**Calculated layer spacing, energy above the bulk and mean nearest-neighbour distance for sheets that contain sulfur**

In the following table, 9 sheets that contain sulfur are compared by their layer spacing, energy above the bulk and mean nearest-neighbour distance. These values come from calculations with PET-OMat-S+D3(BJ) in UPET 0.3.1.

\begin{tabular}{lrrrr}
\hline
crystal & form & layer spacing (Å) & energy above the bulk (J/m²) & mean nearest-neighbour distance (Å) \\
\hline
ZrTiS6 & 2 layers & 8.6960 & 0.416 & 2.293 \\
GaInSeS & 4 layers & 7.9978 & 0.304 & 2.511 \\
WMoTe3S & 3 layers & 6.7882 & 0.585 & 2.564 \\
ZrHfSe3S & 2 layers & 6.0214 & 0.440 & 2.610 \\
HfSeS & 5 layers & 5.9222 & 0.427 & 2.583 \\
InSbS & 4 layers & 5.4767 & 0.384 & 2.639 \\
WSeS & 5 layers & 6.3057 & 0.567 & 2.452 \\
WMoSe3S & 2 layers & 6.3694 & 0.560 & 2.469 \\
MoTeS & 4 layers & 6.3877 & 0.703 & 2.516 \\
\hline
\end{tabular}

The mean nearest-neighbour distance and the energy above the bulk do not seem to be related in any clear way for these crystals. Although the mean nearest-neighbour distance of GaInSeS (2.511 Å) is almost equal to that of MoTeS (2.516 Å), the energy above the bulk differs clearly: 0.304 J/m² against 0.703 J/m². The mean energy above the bulk is 0.616 J/m² for the 3 crystals that contain molybdenum and 0.423 J/m² for the others.